For 11 point defects in crystals that contain iron I ran PBE calculations in GPAW 26.7.0. The table shows the resulting density of states near the Fermi level and maximum atomic spin moment.

```
crystal    crystal structure                                                defect  DOS within 0.4 eV of the Fermi level (states/eV per atom)  max. spin moment of an atom (μB)
Ba2TaFeO6             P4/mmm            O vacancy (next to 2 Ta), cell of 29 atoms                                                       0.22                             3.493
Al2FeB6                 R-3m                                                25% Ge                                                       0.25                             1.757
FeCo3S8                  R-3                            Se-doped, cell of 24 atoms                                                       0.43                             0.890
AlFeCo2              Heusler                            Ni-doped, cell of 32 atoms                                                       0.47                             2.737
Al3FeCo4               Im-3m                          Co vacancy, cell of 31 atoms                                                       0.53                             2.618
CrFeN2                  P3m1                                                 25% S                                                       0.69                             1.574
Fe2CoPt                 Pmm2                            Ni-doped, cell of 24 atoms                                                       0.75                             2.830
FeCo                    C2/m  Fe vacancy (next to 6 Co and 2 Fe), cell of 23 atoms                                                       0.87                             2.629
LuFe2            cubic Laves                            Ru-doped, cell of 24 atoms                                                       0.90                             1.931
Fe2P                   P-62m                            As-doped, cell of 27 atoms                                                       0.91                             2.197
TaFeNiPt                P4mm                                                25% Pd                                                       0.96                             2.853
```

I can't see any clear relation between the density of states near the Fermi level and the maximum atomic spin moment in this table. Taking only the 3 crystals that contain aluminium, the average density of states near the Fermi level is 0.42 states/eV per atom. The remaining crystals average 0.72 states/eV per atom. Of all the entries, TaFeNiPt with 25% Pd comes out with the highest density of states near the Fermi level (0.96 states/eV per atom), while the lowest density of states near the Fermi level belongs to the O vacancy in Ba2TaFeO6 (0.22 states/eV per atom).